Tabulated density of states near the Fermi level and mean nearest-neighbour distance for crystals of space group I4/mmm

The table below lists the density of states near the Fermi level and mean nearest-neighbour distance of 13 crystals of space group I4/mmm. All values were calculated with optB88-vdW using CP2K.

| crystal | DOS within 0.2 eV of the Fermi level (states/eV per atom) | mean nearest-neighbour distance (Å) |
|---|---|---|
| Pd3Sn | 0.38 | 2.849 |
| AuCl | 0.35 | 2.687 |
| AuPt2 | 1.34 | 2.818 |
| CaSi2 | 0.41 | 2.447 |
| Pt2Rh | 2.01 | 2.763 |
| BaMg2Si2 | 0.18 | 2.813 |
| Ni3Sn | 0.69 | 2.627 |
| Hf2WC3 | 0.36 | 2.226 |
| ZrAl3 | 0.26 | 2.843 |
| TiAl3 | 0.34 | 2.756 |
| HfAu2 | 0.52 | 2.913 |
| HfH2 | 0.17 | 2.032 |
| PdPt2 | 2.01 | 2.807 |

At one end of the range lies HfAu2, with a mean nearest-neighbour distance of 2.913 Å, and at the other end lies HfH2, with a mean nearest-neighbour distance of 2.032 Å. Within this set of crystals, the density of states near the Fermi level shows no evident dependence on the mean nearest-neighbour distance. For AuPt2 and ZrAl3 the mean nearest-neighbour distance is practically the same, 2.818 Å against 2.843 Å. The density of states near the Fermi level, however, is 1.34 states/eV per atom in the one case and 0.26 states/eV per atom in the other.